# Computed mean nearest-neighbour distance and density across crystals of space group P-4m2

Calculated mean nearest-neighbour distance and density for 8 crystals of space group P-4m2 (HSE06, the unnamed code). Mean atomic mass comes straight from the formula, not from the calculations.

| crystal | mean nearest-neighbour distance (Å) | mean atomic mass (u) | density (g/cm³) |
|---|---|---|---|
| ZnGaN2 | 1.948 | 41 | 5.8 |
| Ga3CuP2Se2 | 2.388 | 62 | 4.8 |
| In2BiSb | 2.866 | 140 | 6.3 |
| MnCdTe2 | 2.789 | 106 | 5.2 |
| Al2AsP | 2.402 | 40 | 3.1 |
| ZrTiNi2Ge2 | 2.469 | 67 | 7.1 |
| RhIrMo6 | 2.537 | 109 | 12.0 |
| GeSiC2 | 1.912 | 31 | 4.7 |

Most crystals with a higher mean atomic mass have a higher density too, but the trend is not strict. Compare Ga3CuP2Se2 with ZnGaN2: Ga3CuP2Se2 has the higher mean atomic mass (62 u against 41 u) but the lower density (4.8 g/cm³ against 5.8 g/cm³). Density is mean atomic mass over volume per atom. The atoms of Ga3CuP2Se2 are heavier than those of ZnGaN2, but they occupy 21.3 Å³ each against 11.7 Å³, and that is why Ga3CuP2Se2 comes out less dense. The highest density in the table is that of RhIrMo6 (12.0 g/cm³), the lowest that of Al2AsP (3.1 g/cm³).